# Calculated maximum shift of a host atom, defect formation energy and density of states near the Fermi level of point defects in crystals that contain platinum

The table below lists the maximum shift of a host atom, defect formation energy and density of states near the Fermi level of 15 point defects in crystals that contain platinum, all calculated with r2SCAN+D3(BJ) in VASP 6.6.1.

```json
[
  {"crystal": "PtSeS", "crystal structure": "P-3m1", "defect": "Pt vacancy, cell of 23 atoms", "max. shift of a host atom (Å)": 0.7, "defect formation energy (eV)": 3.77, "DOS within 0.4 eV of the Fermi level (states/eV per atom)": 0.2},
  {"crystal": "Pt2Se3S", "crystal structure": "P3m1", "defect": "H interstitial, cell of 25 atoms", "max. shift of a host atom (Å)": 0.5, "defect formation energy (eV)": 0.70, "DOS within 0.4 eV of the Fermi level (states/eV per atom)": 0.2},
  {"crystal": "Pt2TeSe2S", "crystal structure": "P3m1", "defect": "Pt vacancy (next to 6 Se), cell of 23 atoms", "max. shift of a host atom (Å)": 0.5, "defect formation energy (eV)": 3.02, "DOS within 0.4 eV of the Fermi level (states/eV per atom)": 0.3},
  {"crystal": "HfPtTe2Se2", "crystal structure": "P3m1", "defect": "Hf vacancy, cell of 23 atoms", "max. shift of a host atom (Å)": 0.4, "defect formation energy (eV)": 5.18, "DOS within 0.4 eV of the Fermi level (states/eV per atom)": 0.3},
  {"crystal": "Pt3TeSe5", "crystal structure": "P3m1", "defect": "Pt vacancy (site 2 of 3), cell of 35 atoms", "max. shift of a host atom (Å)": 0.3, "defect formation energy (eV)": 2.85, "DOS within 0.4 eV of the Fermi level (states/eV per atom)": 0.3},
  {"crystal": "PtPBr", "crystal structure": "P3m1", "defect": "P vacancy, cell of 26 atoms", "max. shift of a host atom (Å)": 0.3, "defect formation energy (eV)": 2.36, "DOS within 0.4 eV of the Fermi level (states/eV per atom)": 0.3},
  {"crystal": "PtTeSe", "crystal structure": "P-3m1", "defect": "Se vacancy, cell of 23 atoms", "max. shift of a host atom (Å)": 0.3, "defect formation energy (eV)": 1.75, "DOS within 0.4 eV of the Fermi level (states/eV per atom)": 0.3},
  {"crystal": "Pt5TeSe8S", "crystal structure": "P3m1", "defect": "Pt vacancy (site 5 of 5), cell of 44 atoms", "max. shift of a host atom (Å)": 0.2, "defect formation energy (eV)": 2.64, "DOS within 0.4 eV of the Fermi level (states/eV per atom)": 0.3},
  {"crystal": "Zr2Pt3Se7S3", "crystal structure": "P3m1", "defect": "Pt vacancy (site 1 of 3), cell of 44 atoms", "max. shift of a host atom (Å)": 0.2, "defect formation energy (eV)": 4.45, "DOS within 0.4 eV of the Fermi level (states/eV per atom)": 0.3},
  {"crystal": "Pt5Te2Se8", "crystal structure": "P-3m1", "defect": "Se-on-Pt antisite (site 1 of 3), cell of 45 atoms", "max. shift of a host atom (Å)": 0.2, "defect formation energy (eV)": 1.74, "DOS within 0.4 eV of the Fermi level (states/eV per atom)": 0.3},
  {"crystal": "Pt3Se4S2", "crystal structure": "P3m1", "defect": "S vacancy (site 1 of 2), cell of 35 atoms", "max. shift of a host atom (Å)": 0.2, "defect formation energy (eV)": 2.08, "DOS within 0.4 eV of the Fermi level (states/eV per atom)": 0.2},
  {"crystal": "PtSnSe3S", "crystal structure": "P3m1", "defect": "H interstitial, cell of 25 atoms", "max. shift of a host atom (Å)": 0.1, "defect formation energy (eV)": 0.59, "DOS within 0.4 eV of the Fermi level (states/eV per atom)": 0.3},
  {"crystal": "PtSnSe4", "crystal structure": "P-3m1", "defect": "Sn-on-Se antisite (next to 3 Sn), cell of 24 atoms", "max. shift of a host atom (Å)": 0.1, "defect formation energy (eV)": 1.67, "DOS within 0.4 eV of the Fermi level (states/eV per atom)": 0.2},
  {"crystal": "Pt3TeSe4S", "crystal structure": "Cm", "defect": "Te-on-Se antisite (site 4 of 4), cell of 27 atoms", "max. shift of a host atom (Å)": 0.0, "defect formation energy (eV)": 0.28, "DOS within 0.4 eV of the Fermi level (states/eV per atom)": 0.2},
  {"crystal": "ZrPtSe2S2", "crystal structure": "P3m1", "defect": "Se-on-S antisite (next to 3 Zr), cell of 24 atoms", "max. shift of a host atom (Å)": 0.0, "defect formation energy (eV)": 0.47, "DOS within 0.4 eV of the Fermi level (states/eV per atom)": 0.1}
]
```

Broadly speaking, the crystals with a larger maximum shift of a host atom are also those with a higher defect formation energy, though the link is a tendency rather than a rule. The H interstitial in Pt2Se3S and the Pt vacancy in Zr2Pt3Se7S3 go against this tendency. The H interstitial in Pt2Se3S has the larger maximum shift of a host atom (0.5 Å against 0.2 Å), yet its defect formation energy is lower: 0.70 eV against 4.45 eV. The defect formation energy is highest for the Hf vacancy in HfPtTe2Se2, at 5.18 eV, and lowest for the Te-on-Se antisite in Pt3TeSe4S, at 0.28 eV.